# Tabulated defect formation energy and density of states near the Fermi level for silicon vacancies

The table that follows gives calculated values of defect formation energy and density of states near the Fermi level for 8 silicon vacancies. All calculations were run in VASP with PBE.

```
crystal      crystal structure                                                           defect  defect formation energy (eV)  DOS within 0.4 eV of the Fermi level (states/eV per atom)
SrSi2                 I4_1/amd                                     Si vacancy, cell of 29 atoms                           0.1                                                      0.343
W2Si3Ge                   Amm2              Si vacancy (next to 5 Si and 5 W), cell of 35 atoms                           2.3                                                      0.297
TiCoPd3Si10                R3m                      Si vacancy (site 5 of 10), cell of 44 atoms                           2.0                                                      0.422
Hf2TiWSi8                 C222  Si vacancy (next to 2 Hf, 9 Si, 2 Ti and 1 W), cell of 23 atoms                           1.5                                                      0.352
TaW3Si8                   Pmmm        Si vacancy (next to 5 Si, 2 Ta and 3 W), cell of 23 atoms                           2.7                                                      0.355
NiPd2PtSi4                  Pm                       Si vacancy (site 3 of 4), cell of 31 atoms                           1.1                                                      0.284
Cr3Si                    Pm-3n                                     Si vacancy, cell of 31 atoms                           3.9                                                      0.708
NiPtSi                    P3m1             Si vacancy (next to 3 Ni and 4 Pt), cell of 23 atoms                           2.4                                                      0.449
```

Broadly speaking, density of states near the Fermi level and defect formation energy move together: the crystals whose density of states near the Fermi level is higher mostly show a higher defect formation energy. Counter to this trend, the density of states near the Fermi level of the Si vacancy in Hf2TiWSi8 (0.352 states/eV per atom) is higher than that of the Si vacancy in W2Si3Ge (0.297 states/eV per atom), and yet the defect formation energy of the Si vacancy in Hf2TiWSi8 (1.5 eV) is lower than that of the Si vacancy in W2Si3Ge (2.3 eV). The highest defect formation energy in the table, 3.9 eV, belongs to the Si vacancy in Cr3Si, whereas the Si vacancy in SrSi2 has the lowest, 0.1 eV.

Here the defects carry no charge, and the energies assume that atoms are exchanged with the pure elements.